**Results for crystals that contain fluorine: shear modulus, Debye temperature and bulk modulus**

The shear modulus, Debye temperature and bulk modulus of 6 crystals that contain fluorine follow, all computed in MACE with MACE-MPA-0+D3(BJ).

| crystal | structure | shear modulus (GPa) | elastic Debye temperature (K) | bulk modulus (GPa) |
|---|---|---|---|---|
| CsF | rock salt | 11 | 169.46 | 24 |
| Rb2MnF6 | Fm-3m | 11 | 223.79 | 19 |
| RbF | rock salt | 14 | 219.85 | 26 |
| CsRbMnF6 | F-43m | 14 | 238.56 | 27 |
| CsRbMnHgF6 | P4_2/mmc | 26 | 277.07 | 63 |
| KF | rock salt | 18 | 334.49 | 31 |

Of all entries, Rb2MnF6 shows the lowest bulk modulus, 19 GPa, and CsRbMnHgF6 the highest bulk modulus, 63 GPa. As a rule, where the bulk modulus is higher, the shear modulus is higher too. The bulk modulus declines through the series KF 31 GPa, RbF 26 GPa, CsF 24 GPa, one group step at a time.